# Minimum direct gap, ionisation energy and electron affinity of films that contain indium

The table below gives calculated values of the minimum direct gap, ionisation energy and electron affinity for 9 films that contain indium. All calculations used HSE06@PBE as implemented in GPAW. All calculations were performed on structures relaxed beforehand with r2SCAN.

| crystal | crystal structure | film | minimum direct gap (eV) | ionisation energy (eV) | electron affinity (eV) |
|---|---|---|---|---|---|
| AlInO3(10-10) | P6_3/mmc | 5.7 Å | 3.16 | 7.220 | 4.1 |
| MgInBr3(001) | Pnma | 15.1 Å | 2.92 | 6.151 | 3.5 |
| AlGa2InP4(010) | Cm | 7.8 Å | 2.61 | 5.947 | 3.5 |
| GaIn3P4(010) | Cm | 8.1 Å | 2.25 | 5.789 | 3.5 |
| RbInTe2(101) | I4/mcm | 11.3 Å | 2.21 | 5.156 | 3.1 |
| InAlSb2(11-20) | P3m1 | 4.5 Å | 2.05 | 5.521 | 3.5 |
| Ga2InAs2P(100) | Imm2 | 8.1 Å | 1.93 | 5.486 | 3.7 |
| In3AsP2(11-20) | P3m1 | 8.4 Å | 1.70 | 5.496 | 3.8 |
| AlIn2As3(010) | Imm2 | 6.3 Å | 1.56 | 5.346 | 4.2 |

AlInO3(10-10) shows the highest ionisation energy in the set, 7.220 eV, and RbInTe2(101) the lowest, 5.156 eV. Crystals with a higher ionisation energy tend to have a larger minimum direct gap as well. One departure from this trend involves In3AsP2(11-20) and RbInTe2(101): although the ionisation energy of In3AsP2(11-20) is higher (5.496 eV versus 5.156 eV), its minimum direct gap, 1.70 eV, is smaller than that of RbInTe2(101), 2.21 eV.